# Films that contain oxygen: electron affinity and surface energy

The table below lists the electron affinity and surface energy of 7 films that contain oxygen, all calculated with PBE+D3 in CP2K 2026.2.

```
crystal       crystal structure    film  electron affinity (eV)  surface energy (J/m²)
SrCO3(001)                 Pnma  12.7 Å                     0.6                   0.76
Bi2SO2(100)              I4/mmm   7.6 Å                     3.5                   0.72
BAsO4(100)                  I-4   4.5 Å                     3.6                   1.30
CuBiTeO(100)             P4/nmm   8.0 Å                     3.7                   0.59
TeO2(001)              P4_32_12   7.4 Å                     3.7                   0.42
ZnCd3O4(010)               C2/m   4.9 Å                     4.8                   1.25
GeSnO4(010)                Cmmm  13.3 Å                     6.8                   1.19
```

We find no obvious pattern linking the electron affinity to the surface energy across the table. No crystal here has a surface energy above that of BAsO4(100), 1.30 J/m², and none falls below that of TeO2(001), 0.42 J/m².